Data for point defects in crystals that contain nitrogen: calculated change in volume per atom and distance to the site's neighbours

The table below lists the change in volume per atom and distance to the site's neighbours of 10 point defects in crystals that contain nitrogen. All values were calculated with r2SCAN in VASP.

| crystal | crystal structure | defect | change in volume (%) | mean distance to neighbours (Å) |
|---|---|---|---|---|
| HfWN | P31m | P-doped, cell of 27 atoms | 3.58 | 2.56 |
| BaN2 | C2/c | 25% Zr | -12.75 | 2.55 |
| Ga2AsN | R3m | S-doped, cell of 28 atoms | 4.99 | 2.53 |
| GaIn5As3N3 | P31m | 20% Ge | -0.81 | 2.51 |
| HfNbCN | R3m | 25% O | 1.07 | 2.39 |
| Hf3CN2 | P-3m1 | O-doped, cell of 24 atoms | 0.10 | 2.35 |
| Ta2NbN3 | Amm2 | 16.7% O | 0.49 | 2.25 |
| ZrTiN2 | P3m1 | 5.56% C | 0.40 | 2.13 |
| Ga5In3N8 | P3m1 | Mn-doped, cell of 48 atoms | 0.20 | 2.00 |
| Al5InN6 | P3m1 | O-doped, cell of 48 atoms | 0.50 | 1.98 |

The largest distance to the site's neighbours in the table belongs to P-doped HfWN (2.56 Å). The smallest distance to the site's neighbours belongs to O-doped Al5InN6 (1.98 Å). The distance to the site's neighbours does not follow the change in volume per atom in any clear way across the crystals listed.